Calculated formation energy, c-axis product of resistivity and mean free path and lattice parameter c for crystals of space group P4mm that contain tungsten

The table covers 9 crystals of space group P4mm that contain tungsten. Its columns give the formation energy, c-axis product of resistivity and mean free path and lattice parameter c, computed with PBE in VASP.

```
crystal,formation energy (eV/atom),c-axis product of resistivity and mean free path (×10⁻¹⁶ Ω m²),c (Å)
NbCr2WN2,-0.468,45.5,7.3339
TiPtRuW,-0.300,20.5,5.9693
NbWSi2Ge2,-0.232,55.8,8.2491
TaWSi2Ge2,-0.187,58.2,8.2309
TiCoRuW,-0.180,12.1,6.5335
TiNiRuW,-0.158,12.4,5.8199
AlNiCuW,-0.122,16.3,6.8814
TiCuRuW,-0.086,39.1,5.9169
TiAgRuW,0.037,43.2,6.7367
```

Crystals with a larger c-axis product of resistivity and mean free path tend to have a larger lattice parameter c as well. The rule is not strict. TiCuRuW is an exception. Its c-axis product of resistivity and mean free path is larger than that of TiCoRuW (39.1 ×10⁻¹⁶ Ω m² against 12.1 ×10⁻¹⁶ Ω m²). Yet its lattice parameter c is smaller: 5.9169 Å against 6.5335 Å. The mean c-axis product of resistivity and mean free path is 25.5 ×10⁻¹⁶ Ω m² for the 5 crystals that contain titanium, and 44.0 ×10⁻¹⁶ Ω m² for the rest. The largest c-axis product of resistivity and mean free path belongs to TaWSi2Ge2, with 58.2 ×10⁻¹⁶ Ω m². The smallest c-axis product of resistivity and mean free path belongs to TiCoRuW, with 12.1 ×10⁻¹⁶ Ω m².